Reading a table of crystals that contain oxygen: formation energy and mean nearest-neighbour distance

Consider the following 17 crystals that contain oxygen. Their formation energy and mean nearest-neighbour distance were calculated using SevenNet at the SevenNet-0 level, and the results are given in the table. The mean atomic mass listed here is fixed by the formula and is not part of the computed data.

| crystal | structure | mean atomic mass (u) | formation energy (eV/atom) | mean nearest-neighbour distance (Å) |
|---|---|---|---|---|
| LaYP2O8 | I-4m2 | 35 | -3.051 | 1.70 |
| ScNbO4 | Cmc2_1 | 34 | -2.933 | 1.96 |
| Ba3HfO5 | I4/mcm | 74 | -2.919 | 2.32 |
| LaYScSbO6 | R3 | 49 | -2.869 | 2.21 |
| Al3BiO6 | R3 | 39 | -2.472 | 1.93 |
| HfCdO3 | Cm | 68 | -2.462 | 2.11 |
| NaNbO3 | P4/mbm | 33 | -2.437 | 2.12 |
| ZrHf2SnPb4O12 | Amm2 | 79 | -2.281 | 2.15 |
| TiNbPb2O6 | I4mm | 65 | -2.152 | 2.11 |
| TiGe3O8 | Immm | 33 | -1.984 | 1.91 |
| TaNbAs2O10 | P4mm | 42 | -1.962 | 1.74 |
| Rb3NbO8 | I-42m | 40 | -1.394 | 1.90 |
| Zr3O | P6_322 | 72 | -1.380 | 2.29 |
| MgAs2H4O8 | P-1 | 20 | -1.375 | 1.35 |
| Zn4GeO5 | R3m | 41 | -1.314 | 2.01 |
| CuSO4 | F-43m | 27 | -0.969 | 1.55 |
| LiAgO | P4/mmm | 44 | -0.936 | 2.10 |

At one end of the range of mean nearest-neighbour distances stands Ba3HfO5, with 2.32 Å. At the other end is MgAs2H4O8, with 1.35 Å. The mean atomic mass and the mean nearest-neighbour distance broadly rise together: the crystals with a higher mean atomic mass are, for the most part, those with a larger mean nearest-neighbour distance. This does not hold for every pair. Although the mean atomic mass of TaNbAs2O10 (42 u) is higher than that of NaNbO3 (33 u), the mean nearest-neighbour distance of TaNbAs2O10 is smaller: 1.74 Å against 2.12 Å.

Calculations of this kind do not show whether all of these crystals can be made, and some of them exist only on paper.